A survey of maximum shift of a host atom, defect formation energy and outward shift of the neighbours in point defects in crystals that contain hafnium

Calculations with PET-MAD-S 1.6+D3(BJ) in UPET 0.3.1 supplied the maximum shift of a host atom, defect formation energy and outward shift of the neighbours for the 10 point defects in crystals that contain hafnium listed here.

```
crystal     crystal structure                                                                        defect  max. shift of a host atom (Å)  defect formation energy (eV)  mean outward shift of neighbours (Å)
HfPtSi                   Pnma                                           Pt-on-Si antisite, cell of 24 atoms                           0.23                           0.7                                 0.043
Hf3N4                   Fd-3m                                                   N vacancy, cell of 27 atoms                           0.12                           5.1                                -0.031
Zr2HfS6                 P-3m1                                           Hf-on-Zr antisite, cell of 36 atoms                           0.02                           0.0                                -0.018
Hf4TiSe10               P-3m1                                    Se vacancy (site 1 of 5), cell of 44 atoms                           0.29                           3.8                                 0.268
ZrHf2Se3S3               P3m1                                           Hf-on-Zr antisite, cell of 36 atoms                           0.03                           0.0                                -0.019
HfSnSe2S2                P2/m                                            S-on-Sn antisite, cell of 24 atoms                           0.18                           2.8                                -0.019
Hf2SnSe3S3               P3m1                              Se-on-S antisite (site 1 of 3), cell of 63 atoms                           0.04                           0.5                                 0.036
HfSeS                    P3m1           S vacancy, +1% biaxial strain in the (0001) plane, cell of 26 atoms                           0.30                           4.0                                 0.301
HfTiO4                  I-4m2  Ti-on-Hf antisite, −1.6% biaxial strain in the (001) plane, cell of 30 atoms                           0.11                           1.1                                -0.087
HfSn3SeS7                P3m1                                     S vacancy (site 1 of 7), cell of 35 atoms                           0.32                           4.1                                 0.290
```

Among these crystals, the S vacancy in HfSeS has the largest outward shift of the neighbours, at 0.301 Å, and the Ti-on-Hf antisite in HfTiO4 the smallest, at -0.087 Å. Broadly speaking, maximum shift of a host atom and outward shift of the neighbours increase together in this table. The trend fails for the N vacancy in Hf3N4 against the Hf-on-Zr antisite in Zr2HfS6: the N vacancy in Hf3N4 leads in maximum shift of a host atom (0.12 Å against 0.02 Å), but its outward shift of the neighbours is smaller (-0.031 Å against -0.018 Å). The S-on-Sn antisite in HfSnSe2S2 and the Se-on-S antisite in Hf2SnSe3S3 form another exception: the S-on-Sn antisite in HfSnSe2S2 has the larger maximum shift of a host atom (0.18 Å against 0.04 Å), yet its outward shift of the neighbours of -0.019 Å is smaller than the 0.036 Å of the Se-on-S antisite in Hf2SnSe3S3. Those 6 crystals that contain selenium average 0.143 Å in outward shift of the neighbours, while the remaining ones average -0.023 Å.

The defects considered here are neutral, and their energies refer to atoms exchanged with the pure elements.